Calculated density of states near the Fermi level, mean nearest-neighbour distance and lattice parameter c of crystals of space group P6_322

The table below lists the density of states near the Fermi level, mean nearest-neighbour distance and lattice parameter c of 6 crystals of space group P6_322, calculated with PBEsol in ABINIT. Unlike the other columns, the mean atomic mass is taken from the formula rather than calculated.

| crystal | DOS within 0.2 eV of the Fermi level (states/eV per atom) | mean atomic mass (u) | mean nearest-neighbour distance (Å) | c (Å) |
|---|---|---|---|---|
| Y3O | 1.257 | 71 | 2.419 | 5.55 |
| Zr3O | 0.707 | 72 | 2.250 | 5.16 |
| Sc3O | 1.416 | 38 | 2.222 | 5.14 |
| Mg3N | 0.414 | 22 | 2.171 | 5.12 |
| V3N | 1.119 | 42 | 1.948 | 4.52 |
| Ni3N | 0.565 | 48 | 1.858 | 4.24 |

Ordering the table by lattice parameter c or by mean nearest-neighbour distance gives the same sequence throughout. Of the crystals in the table, 3 contain oxygen. Their mean lattice parameter c is 5.28 Å, compared with 4.63 Å for the remainder.